Crystals that contain tantalum and their computed effective hole mass and refractive index

For 15 crystals that contain tantalum, the following table gives the effective hole mass and refractive index. These values come from calculations with r2SCAN, carried out in the unnamed code. The mean atomic mass given in the table is not a result of the calculations but follows directly from the chemical formula.

```json
[
  {"crystal": "NaLiTa2O6", "structure": "R3", "hole mass (mₑ)": 2.5, "mean atomic mass (u)": 48.8, "long-wavelength refractive index": 1.92},
  {"crystal": "Ta2MoO8", "structure": "Cmm2", "hole mass (mₑ)": 2.4, "mean atomic mass (u)": 53.3, "long-wavelength refractive index": 2.33},
  {"crystal": "Ca2LaTaO6", "structure": "C2/m", "hole mass (mₑ)": 2.3, "mean atomic mass (u)": 49.6, "long-wavelength refractive index": 2.03},
  {"crystal": "Ta2O5", "structure": "Cmmm", "hole mass (mₑ)": 2.1, "mean atomic mass (u)": 63.1, "long-wavelength refractive index": 2.21},
  {"crystal": "MgTaNbO6", "structure": "P-42_1m", "hole mass (mₑ)": 2.0, "mean atomic mass (u)": 43.8, "long-wavelength refractive index": 2.24},
  {"crystal": "YTaO4", "structure": "C2/c", "hole mass (mₑ)": 1.9, "mean atomic mass (u)": 55.6, "long-wavelength refractive index": 2.07},
  {"crystal": "LuTaO4", "structure": "Cmc2_1", "hole mass (mₑ)": 1.9, "mean atomic mass (u)": 70.0, "long-wavelength refractive index": 2.10},
  {"crystal": "Y2TaNbO8", "structure": "C2", "hole mass (mₑ)": 1.8, "mean atomic mass (u)": 48.3, "long-wavelength refractive index": 2.09},
  {"crystal": "Rb2KTaNb2O9", "structure": "P3m1", "hole mass (mₑ)": 1.7, "mean atomic mass (u)": 48.1, "long-wavelength refractive index": 2.19},
  {"crystal": "TaCu3SeS3", "structure": "R3m", "hole mass (mₑ)": 0.8, "mean atomic mass (u)": 68.3, "long-wavelength refractive index": 2.45},
  {"crystal": "TaCu3Se4", "structure": "P-43m", "hole mass (mₑ)": 0.6, "mean atomic mass (u)": 85.9, "long-wavelength refractive index": 2.57},
  {"crystal": "TaIrGe", "structure": "half-Heusler", "hole mass (mₑ)": 0.6, "mean atomic mass (u)": 148.6, "long-wavelength refractive index": 4.06},
  {"crystal": "TaCuAg2Te4", "structure": "P-42m", "hole mass (mₑ)": 0.6, "mean atomic mass (u)": 121.3, "long-wavelength refractive index": 2.65},
  {"crystal": "Ta2ZnCd3N6", "structure": "C2/m", "hole mass (mₑ)": 0.6, "mean atomic mass (u)": 70.7, "long-wavelength refractive index": 3.15},
  {"crystal": "Ba2TaAsO6", "structure": "Fm-3m", "hole mass (mₑ)": 0.3, "mean atomic mass (u)": 62.7, "long-wavelength refractive index": 2.40}
]
```

If we order the crystals by effective hole mass, we see that those with a larger effective hole mass mostly have a lower refractive index, though not in every case. A counterexample is provided by Ta2MoO8, whose effective hole mass of 2.4 mₑ is larger than the 1.8 mₑ of Y2TaNbO8, while its refractive index (2.33) is nevertheless higher than the 2.09 of Y2TaNbO8. The 10 crystals that contain oxygen have a mean refractive index of 2.16, compared with 2.98 for the remaining ones. TaIrGe stands out with a refractive index of 4.06, the highest in the table, while the refractive index of NaLiTa2O6, at 1.92, is the lowest.